### Values of density, effective electron mass and band gap for crystals that contain yttrium

Below are 12 crystals that contain yttrium with their density, effective electron mass and band gap. All values were calculated with r2SCAN using VASP. Keep in mind that these results say nothing about whether each crystal can be made. Some are known only from calculations.

```
crystal             density (g/cm³)  electron mass (mₑ)  band gap (eV)
YAlIn2N4 (Pmm2)                6.82                 0.1          0.700
LaYGa2O6 (R32)                 6.72                 0.5          4.565
La2YAl3O9 (P4/mmm)             6.21                 0.5          3.763
YSc3In2N6 (Amm2)               5.96                 0.4          1.217
Y4Zr3HfO14 (R-3m)              5.95                 0.7          3.482
YSc2InN4 (P2/m)                5.77                 0.3          1.210
YAl2InN4 (Pmmm)                5.72                 0.2          1.469
YAlIn2N4 (Ama2)                5.65                 0.2          1.056
Y2GaInN4 (Pm)                  5.50                 0.1          0.965
Y3GaN4 (Pm)                    5.11                 0.3          1.489
Y2Sc5AlN8 (C222)               4.69                 0.3          0.585
YSc4N5 (R-3m)                  4.65                 0.2          0.338
```

The largest band gap in the table belongs to LaYGa2O6, at 4.565 eV, and the smallest band gap belongs to YSc4N5, at 0.338 eV. On the whole, a larger band gap goes along with a larger effective electron mass in this table. YAl2InN4 and Y2Sc5AlN8 go against the trend. With 1.469 eV against 0.585 eV, YAl2InN4 has the larger band gap, yet its effective electron mass of 0.2 mₑ is smaller than the 0.3 mₑ of Y2Sc5AlN8. The 3 crystals that contain oxygen have a mean band gap of 3.937 eV, the others one of 1.003 eV.